# Calculated net spin moments per atom for crystals that contain manganese

The values in the table are computed ones: the net spin moments per atom of 11 crystals that contain manganese, from LDA runs in SIESTA. The crystal structures were relaxed beforehand with PBEsol, a different method from the one used for these values. The mean atomic mass in the table is not a result of the calculations but follows directly from the formula.

```
crystal	mean atomic mass (u)	net moment per atom (μB)
MnFePd3Pt3 (P2/m)	127	1.1
MnFe3CoNiPt2 (Amm2)	91	1.7
Mn2Fe2CoNiPt2 (Pm)	91	1.7
MnAlNiAu (Pmmm)	84	0.8
MnGaSe2Br (P2/m)	73	0.9
ZrMn2 (P6_3/mmc)	67	0.0
MnCoNi6 (Pmm2)	58	1.0
CaMn2AsP (I4mm)	51	0.6
Mn4FeCuS8 (F-43m)	43	0.5
Ti2MnSnO6 (R3)	37	0.5
LiNbMnO4 (P4_322)	31	0.7
```

For the 3 crystals that contain platinum, the net spin moment per atom averages 1.5 μB, compared with 0.6 μB for all the others. Crystals with a larger net spin moment per atom tend to have a higher mean atomic mass as well, though this is not a strict rule. An example that breaks the trend is LiNbMnO4, which has a larger net spin moment per atom than ZrMn2 (0.7 μB and 0.0 μB) but a mean atomic mass that is lower (31 u and 67 u).